### Net spin moment per atom and density of states near the Fermi level of crystals that contain manganese

The table lists the net spin moment per atom and density of states near the Fermi level of 6 crystals that contain manganese. All values were calculated with PBE+D2 in Quantum ESPRESSO. The crystal structures were relaxed with PBEsol before these calculations.

```
crystal             net moment per atom (μB)  DOS within 0.2 eV of the Fermi level (states/eV per atom)
MgMnGe (P4/nmm)                         0.65                                                       0.53
MnNi3 (Cu3Au type)                      1.19                                                       0.99
CaMn2S3 (P-3m1)                         1.62                                                       0.30
CaMn2Se3 (P-3m1)                        1.63                                                       0.22
MnZn3 (Cu3Au type)                      0.61                                                       0.54
CaMn2Te3 (P-3m1)                        1.60                                                       0.35
```

The density of states near the Fermi level is highest for MnNi3, at 0.99 states/eV per atom. It is lowest for CaMn2Se3, at 0.22 states/eV per atom. Crystals with a higher density of states near the Fermi level mostly have a smaller net spin moment per atom. This is a trend, not a strict rule.

MnNi3 and MgMnGe go against this trend. The density of states near the Fermi level of MnNi3 is higher (0.99 states/eV per atom against 0.53 states/eV per atom). But its net spin moment per atom is larger (1.19 μB against 0.65 μB). In the series CaMn2S3 0.30 states/eV per atom, CaMn2Se3 0.22 states/eV per atom, CaMn2Te3 0.35 states/eV per atom, one element moves down its group. The density of states near the Fermi level does not change in one direction only. Of the crystals in the table, 3 contain calcium. On average, their density of states near the Fermi level is 0.29 states/eV per atom. For the remaining ones it is 0.69 states/eV per atom.